## Computed densities of states near the Fermi level for crystals of the NiAs type

We ran TPSS in VASP on 7 crystals of the NiAs type. What came out is the densities of states near the Fermi level you see in the table. One thing to know: the crystal structures came from an earlier relaxation with PBEsol. The mean atomic mass is just the formula, worked out. No calculation needed.

| crystal | mean atomic mass (u) | DOS within 0.2 eV of the Fermi level (states/eV per atom) |
|---|---|---|
| NbN | 53.46 | 0.193 |
| VP | 40.96 | 0.576 |
| VSe | 64.96 | 0.591 |
| SiC | 20.05 | 0.105 |
| VAs | 62.93 | 0.635 |
| MnTe | 91.27 | 0.832 |
| FePd | 81.13 | 0.773 |

For the density of states near the Fermi level, the two ends are MnTe at 0.832 states/eV per atom and SiC at 0.105 states/eV per atom. Now compare the density of states near the Fermi level with the mean atomic mass. A higher density of states near the Fermi level mostly comes with a higher mean atomic mass. Here's an exception. The density of states near the Fermi level of VP, 0.576 states/eV per atom, is higher than the 0.193 states/eV per atom of NbN. Even so, the mean atomic mass of VP is lower: 40.96 u, where NbN has 53.46 u.